# Values of longitudinal speed of sound, Young's modulus, transverse speed of sound and Poisson's ratio for crystals that contain strontium

For 14 crystals that contain strontium, the table gives the longitudinal speed of sound, Young's modulus, transverse speed of sound and Poisson's ratio as calculated with PET-OMAD-S in UPET.

```
crystal             longitudinal speed of sound (km/s)  Young's modulus (GPa)  transverse speed of sound (km/s)  Poisson's ratio
SrScB4C4 (P4/m)                                   8.95                    253                             5.278            0.234
SrGa2P2 (P6_3/mmc)                                5.21                    108                             3.204            0.197
Sr6BiPN2 (Fm-3m)                                  4.50                     98                             2.946            0.125
SrCaSi4 (P2/c)                                    5.85                     92                             3.426            0.238
Sr2WMoO8 (I-4)                                    4.46                     82                             2.375            0.302
SrZrAl2Ge2 (Imm2)                                 4.79                     79                             2.430            0.327
SrHf5 (P2/m)                                      2.88                     61                             1.418            0.340
Sr2TeSe (P4/mmm)                                  3.72                     57                             2.187            0.236
BaSrAl8 (C2/m)                                    4.89                     55                             2.512            0.321
SrHg2As2 (P-3m1)                                  2.97                     49                             1.476            0.335
SrGa4 (Fmmm)                                      3.50                     42                             1.614            0.364
Sr3CaPb12 (Im-3m)                                 2.46                     41                             1.271            0.319
Sr2BIN2 (R-3m)                                    3.77                     32                             1.684            0.375
SrCl2 (Pnnm)                                      3.94                     26                             1.869            0.355
```

No crystal in the table exceeds the Poisson's ratio of Sr2BIN2 (0.375), and none falls below that of Sr6BiPN2 (0.125). The Poisson's ratio and the Young's modulus tend to move in opposite directions across the table. A counterexample is SrHf5, whose Poisson's ratio of 0.340 is higher than the 0.319 of Sr3CaPb12, while its Young's modulus, 61 GPa, is higher than the 41 GPa found for Sr3CaPb12.